A table of crystals of space group P-4m2 with their band gaps

Calculations with PBEsol in Elk give the band gaps for the 7 crystals of space group P-4m2 in the table below. Before these calculations, the structures were relaxed with a different method, r2SCAN. The mean atomic mass column is read off the formula of each crystal and was not calculated.

```
crystal  band gap (eV)  mean atomic mass (u)
AlBP2             0.59                  24.9
B2AsN             0.00                  27.6
B2AsP             0.95                  31.9
CuInS2            0.00                  60.6
Ga2AsP            1.01                  61.3
LuTaO4            2.12                  70.0
GaInAs2           0.00                  83.6
```

Take CuInS2 and Ga2AsP: their mean atomic masses (60.6 u and 61.3 u) are close, while their band gaps (0.00 eV and 1.01 eV) are clearly apart. In this table, the mean atomic mass and the band gap show no clear relation to each other.